A table of mean nearest-neighbour distance, minimum optical phonon frequency and formation energy for crystals that contain bismuth

For this exercise we took 18 crystals that contain bismuth and calculated their mean nearest-neighbour distance, minimum optical phonon frequency and formation energy with SevenNet-l3i5, using SevenNet. The results are in the table.

| crystal | structure | mean nearest-neighbour distance (Å) | min. optical phonon at Γ (cm⁻¹) | formation energy (eV/atom) |
|---|---|---|---|---|
| AlRuBi2O6 | R-3 | 2.04 | 79 | -1.48 |
| LaTi2BiO6 | Cm | 2.05 | -31 | -2.63 |
| LaGa2BiO6 | P4/mmm | 2.11 | -172 | -1.97 |
| TlPd6BBi | P-6 | 2.51 | -53 | -0.17 |
| Ca2TaBiO6 | I4/m | 2.13 | -198 | -2.45 |
| SnPbBi2O6 | P4/mmm | 2.24 | -280 | -0.75 |
| Sr2NbBiO6 | P4/mmm | 2.26 | -203 | -2.22 |
| BaVBi2 | I4/mmm | 3.14 | 20 | -0.35 |
| InBiTeO | P4/nmm | 2.79 | -51 | -0.54 |
| Al3BiO6 | Pm | 1.79 | 41 | -2.40 |
| TiAl2Bi3O9 | P4/mmm | 2.05 | -124 | -2.03 |
| SrAg4Bi2 | R-3m | 2.99 | 15 | -0.20 |
| AlInBiP | P3m1 | 2.54 | 48 | -0.10 |
| ScBiO3 | R32 | 2.19 | 97 | -2.29 |
| KRu2BiO6 | P4/mmm | 2.13 | -134 | -1.03 |
| GaIn2BiO6 | R3 | 2.10 | 97 | -1.48 |
| Mn2Cu2BiAs | P4mm | 2.68 | 56 | 0.14 |
| YPb2BiO6 | Fm-3m | 2.30 | -207 | -1.52 |

Looking down the mean nearest-neighbour distance column, we found the largest value for BaVBi2 (3.14 Å) and the smallest for Al3BiO6 (1.79 Å). The formation energy and the mean nearest-neighbour distance tended to move together. Crystals whose formation energy was higher mostly had a mean nearest-neighbour distance that was larger. The trend breaks for AlRuBi2O6 and Ca2TaBiO6. Although the formation energy of AlRuBi2O6 is higher (-1.48 eV/atom, compared with -2.45 eV/atom for Ca2TaBiO6), the mean nearest-neighbour distance of AlRuBi2O6 is smaller (2.04 Å, compared with 2.13 Å).

Some frequencies in the table came out negative. By convention, these represented imaginary frequencies, which meant the structure could not remain stable as it was. A calculation of this kind could not tell us whether all of these crystals can be made. Several of them exist only on paper.